**Films with (100) faces: calculated work function and density of states near the Fermi level**

I ran rev-vdW-DF2 calculations in CP2K 2026.2 for 13 films with (100) faces, and the table gives the work function and density of states near the Fermi level that came out of them. All structures come from an earlier relaxation with PBEsol.

```json
[
  {"crystal": "W2MoSi6(100)", "crystal structure": "C2/m", "film": "11.8 Å", "work function (eV)": 5.0, "DOS within 0.2 eV of the Fermi level (states/eV per atom)": 0.33},
  {"crystal": "HfGeTe(100)", "crystal structure": "P4/nmm", "film": "9.6 Å", "work function (eV)": 4.5, "DOS within 0.2 eV of the Fermi level (states/eV per atom)": 0.33},
  {"crystal": "PtSi(100)", "crystal structure": "–", "film": "8 Å, Si at the surface", "work function (eV)": 5.2, "DOS within 0.2 eV of the Fermi level (states/eV per atom)": 0.36},
  {"crystal": "WMoN2(100)", "crystal structure": "Imm2", "film": "5.7 Å", "work function (eV)": 4.7, "DOS within 0.2 eV of the Fermi level (states/eV per atom)": 0.39},
  {"crystal": "Ti5NbN6(100)", "crystal structure": "C2/m", "film": "19.1 Å", "work function (eV)": 3.4, "DOS within 0.2 eV of the Fermi level (states/eV per atom)": 0.43},
  {"crystal": "AlSb(100)", "crystal structure": "I-4m2", "film": "10.9 Å", "work function (eV)": 4.4, "DOS within 0.2 eV of the Fermi level (states/eV per atom)": 0.47},
  {"crystal": "PdSi(100)", "crystal structure": "Pnma", "film": "5.5 Å", "work function (eV)": 5.1, "DOS within 0.2 eV of the Fermi level (states/eV per atom)": 0.52},
  {"crystal": "PdPtW(100)", "crystal structure": "Imm2", "film": "5.5 Å", "work function (eV)": 5.2, "DOS within 0.2 eV of the Fermi level (states/eV per atom)": 0.54},
  {"crystal": "ScTaB2(100)", "crystal structure": "Pmn2_1", "film": "9.4 Å", "work function (eV)": 3.8, "DOS within 0.2 eV of the Fermi level (states/eV per atom)": 0.54},
  {"crystal": "TiGaSb(100)", "crystal structure": "Fdd2", "film": "3.9 Å", "work function (eV)": 4.6, "DOS within 0.2 eV of the Fermi level (states/eV per atom)": 0.65},
  {"crystal": "ZrTiSi2(100)", "crystal structure": "Pmn2_1", "film": "3.7 Å", "work function (eV)": 4.2, "DOS within 0.2 eV of the Fermi level (states/eV per atom)": 0.74},
  {"crystal": "Ti2SeS(100)", "crystal structure": "Imm2", "film": "4.9 Å", "work function (eV)": 4.1, "DOS within 0.2 eV of the Fermi level (states/eV per atom)": 0.86},
  {"crystal": "TiNbSi4(100)", "crystal structure": "Amm2", "film": "3.5 Å", "work function (eV)": 4.9, "DOS within 0.2 eV of the Fermi level (states/eV per atom)": 0.97}
]
```

The mean work function is 5.0 eV for the 3 crystals that contain tungsten and 4.4 eV for all other crystals here. In this table I see no clear relation between the density of states near the Fermi level and the work function.